In the table, 11 crystals that contain oxygen are given with their band gaps, which were obtained from PBE calculations in VASP. Prior to these calculations, the structures were relaxed with PBEsol. Unlike the other columns, the mean atomic mass follows directly from the formula. Measured band gaps are usually larger than those calculated with PBE.

| crystal | structure | band gap (eV) | mean atomic mass (u) |
|---|---|---|---|
| SrHf2PbO6 | P4/mmm | 3.2 | 74.8 |
| Ba2Mn3As2O2 | I-4m2 | 0.0 | 69.0 |
| BaSrHfSnO6 | P4/nmm | 2.6 | 61.8 |
| BaSnO3 | R-3c | 0.9 | 60.8 |
| Fe2Ni2O | Cmmm | 0.0 | 49.0 |
| BaCaNb2O6 | P4/mmm | 0.0 | 45.9 |
| CdCu3O4 | Pm | 0.0 | 45.9 |
| HfSiO4 | Pmn2_1 | 3.0 | 45.1 |
| LiMn2O3 | C2/c | 0.0 | 27.5 |
| TiO2 | rutile | 1.9 | 26.6 |
| Si6GeSnO16 | C2 | 4.0 | 25.7 |

The mean atomic mass of BaSrHfSnO6, 61.8 u, is close to that of BaSnO3, 60.8 u. The band gap, however, is 2.6 eV for BaSrHfSnO6 and 0.9 eV for BaSnO3. No clear relation between mean atomic mass and band gap is seen in this table. The mean band gap is 2.9 eV for the 3 crystals that contain hafnium and 0.8 eV for all others.